# Values of elastic constant C11 and volume per atom in crystals that contain lead

Below are calculated elastic constant C11 and volume per atom for 10 crystals that contain lead. The values come from MACE-MPA-0 calculations run in MACE.

```
crystal               C11 (GPa)  volume per atom (Å³)
CaPt3PbO8 (R3m)           196.0                14.298
Cs4GePb3Br12 (Im-3m)       44.1                41.553
Ti2GePbO6 (P4/mmm)        274.4                12.192
Ge3Sn2Pb3 (P3m1)           42.0                33.238
Ba2RuPbO6 (P4/mmm)        187.9                15.203
Mo5Ge6Pb (P3m1)            57.9                19.350
AlPb2SbO6 (P4/mmm)        263.2                12.701
MgAl4PbO8 (F-43m)         213.9                11.015
Mg2Pb3As3 (P4mm)           57.4                25.001
Pb4Te2SeS (P4/mmm)         67.1                32.401
```

- Cs4GePb3Br12 has the largest volume per atom in the table (41.553 Å³), and MgAl4PbO8 has the smallest volume per atom (11.015 Å³).
- Across the table, the volume per atom largely falls as the elastic constant C11 rises.
- The trend does not hold for Cs4GePb3Br12 compared with Ge3Sn2Pb3. With an elastic constant C11 of 44.1 GPa against 42.0 GPa, Cs4GePb3Br12 still has the larger volume per atom, 41.553 Å³ against 33.238 Å³.
- The mean volume per atom is 13.082 Å³ for the 5 crystals that contain oxygen and 30.309 Å³ for all others.